Calculated distance to the site's neighbours and maximum gap near the Fermi level of point defects in crystals that contain oxygen

This table holds calculated distance to the site's neighbours and maximum gap near the Fermi level for 11 point defects in crystals that contain oxygen. The method was r2SCAN+rVV10, run in the unnamed plane-wave code.

| crystal | crystal structure | defect | mean distance to neighbours (Å) | max. gap near the Fermi level (eV) |
|---|---|---|---|---|
| SnPb3O4 | I4mm | Sb-doped, cell of 32 atoms | 2.07 | 0.9 |
| Ca2VO3 | C2/m | Cr-doped, cell of 48 atoms | 2.22 | 1.1 |
| SiSn6O8 | F-43m | Tl-doped, cell of 30 atoms | 2.36 | 1.2 |
| GeO2 | rutile | 25% Pb | 2.10 | 1.2 |
| TaNO | P2_1/c | 12.5% P | 2.35 | 1.6 |
| Nb2O5 | C2/c | Au-doped, cell of 42 atoms | 1.99 | 1.8 |
| In2Ge2O7 | Fd-3m | Si-doped, cell of 44 atoms | 1.79 | 2.1 |
| BaZr2SnO6 | Pmm2 | Au-doped, cell of 40 atoms | 2.34 | 2.2 |
| CaMo2PbO8 | I-4 | Ta-doped, cell of 24 atoms | 1.87 | 2.2 |
| Ba3MoO6 | C2/m | Sr-doped, cell of 40 atoms | 2.46 | 2.4 |
| YGaO3 | P6_3cm | Sn-doped, cell of 30 atoms | 2.12 | 2.8 |

Knowing the distance to the site's neighbours of a crystal in this table says little about its maximum gap near the Fermi level.